Below are the ionisation energy, electron affinity and band gap of 6 films that contain sulfur. They were calculated, not measured. The method was r2SCAN+D4, and the program was the unnamed code. The geometries come from a prior relaxation with r2SCAN.

| crystal | crystal structure | film | ionisation energy (eV) | electron affinity (eV) | band gap (eV) |
|---|---|---|---|---|---|
| MgZn4S5(100) | Imm2 | 3.8 Å | 6.46 | 2.97 | 3.5 |
| Be4CdSe2S3(11-20) | R3m | 7.2 Å | 6.28 | 3.12 | 3.2 |
| Zn2BeSe2S(11-20) | P3m1 | 5.7 Å | 6.17 | 3.62 | 2.6 |
| MgS2(11-20) | R-3m | 4.0 Å | 5.91 | 3.82 | 2.1 |
| ZnCd2S3(100) | C2 | 12.0 Å | 6.29 | 4.14 | 2.2 |
| Cd3SeS2(11-20) | P-3m1 | 7.7 Å | 5.35 | 4.74 | 0.6 |

Cd3SeS2(11-20) has the largest electron affinity of the table, 4.74 eV. MgZn4S5(100) has the smallest, 2.97 eV. The table shows a tendency. A larger band gap usually comes with a smaller electron affinity. An exception appears with ZnCd2S3(100) and MgS2(11-20). With 2.2 eV, ZnCd2S3(100) has the larger band gap, while MgS2(11-20) has 2.1 eV. The electron affinity of ZnCd2S3(100), 4.14 eV, is larger than the 3.82 eV of MgS2(11-20).